Calculations with LDA, run in VASP 6.6.1, supplied the lattice parameter a, density and Fermi velocity of the 8 crystals with the rock-salt structure collected in the table below.

```
crystal	a (Å)	density (g/cm³)	mean Fermi velocity (×10⁵ m/s)
NbP	4.999	6.585	6.90
TiC	4.265	5.125	5.47
NbAs	5.187	7.987	5.47
CdSe	5.580	7.318	4.67
RuSi	4.823	7.646	3.65
TiGe	5.077	6.116	3.64
TiSi	4.998	4.040	3.60
AgF	4.788	7.677	2.24
```

Of all the crystals listed, CdSe has the largest lattice parameter a, namely 5.580 Å, and TiC the smallest, namely 4.265 Å. In this set of crystals, the Fermi velocity does not appear to depend in any clear way on the lattice parameter a. Close as NbP and TiSi are in lattice parameter a (4.999 Å and 4.998 Å), they stand well apart in Fermi velocity: 6.90 ×10⁵ m/s for NbP, 3.60 ×10⁵ m/s for TiSi. Going down the group for one element while the rest stays fixed pushes the lattice parameter a upwards without interruption: TiC 4.265 Å, TiSi 4.998 Å, TiGe 5.077 Å.